**Crystals that contain indium: band gaps**

So far, 8 crystals that contain indium have been calculated with LDA in SIESTA 5.4.2, and their band gaps are listed in the table. These results rest on structures relaxed earlier with r2SCAN+D3(BJ). As for the mean atomic mass, it is given by the formula rather than computed.

```
crystal    structure  mean atomic mass (u)  band gap (eV)
GaInTe2         P3m1                 109.9           0.20
In5BiSe9          Cm                  99.6           0.70
In2Se3          Pnma                  93.3           0.71
InSb2S4Cl       C2/m                  65.3           1.38
Zn3In2S6        P3m1                  56.2           0.17
InB2PN2         P3m1                  32.6           0.00
InB2N3           R32                  29.7           0.00
InB3N4          Imm2                  25.4           0.00
```

With some exceptions, the crystals whose mean atomic mass is higher also show a larger band gap. The trend does not hold for GaInTe2 and InSb2S4Cl. Although GaInTe2 has the higher mean atomic mass (109.9 u against 65.3 u), its band gap is smaller: 0.20 eV against 1.38 eV. On average, the band gap comes to 0.00 eV for the 3 crystals that contain boron, against 0.63 eV for the rest.